The table lists the distance to the site's neighbours, density of states near the Fermi level and change in volume per atom of 8 niobium-doped crystals that contain nitrogen, calculated with PBE in VASP.

| crystal | crystal structure | defect | mean distance to neighbours (Å) | DOS within 0.4 eV of the Fermi level (states/eV per atom) | change in volume (%) |
|---|---|---|---|---|---|
| Hf2Ti2C3N | R-3m | Nb-doped, cell of 32 atoms | 2.2356 | 0.185 | 0.54 |
| Ta2WMoN4 | P-6m2 | Nb-doped, cell of 32 atoms | 2.1833 | 0.315 | 0.30 |
| Ti2CN | P4/mmm | Nb-doped, cell of 32 atoms | 2.1775 | 0.321 | 0.84 |
| Zr2HfN3 | P-3m1 | Nb-doped, cell of 24 atoms | 2.2846 | 0.326 | -0.65 |
| Ta3CN2 | P-6m2 | Nb-doped, cell of 24 atoms | 2.2396 | 0.402 | -0.01 |
| TiN | I4/mmm | Nb-doped, +2.25% biaxial strain in the (001) plane, cell of 32 atoms | 2.1907 | 0.452 | 0.46 |
| WN | WC type | Nb-doped, cell of 36 atoms | 2.2189 | 0.520 | 0.24 |
| WMoN2 | Pmm2 | Nb-doped, cell of 32 atoms | 2.2073 | 0.526 | 0.27 |

As a tendency, the change in volume per atom and the distance to the site's neighbours move in opposite directions. Nb-doped Hf2Ti2C3N has a larger change in volume per atom than Nb-doped Ta2WMoN4, 0.54 % against 0.30 %. Its distance to the site's neighbours is nevertheless larger, 2.2356 Å against 2.1833 Å.

The 3 crystals that contain titanium have a mean change in volume per atom of 0.61 %. The others have a mean change in volume per atom of 0.03 %. The values of change in volume per atom span from 0.84 % for Nb-doped Ti2CN down to -0.65 % for Nb-doped Zr2HfN3.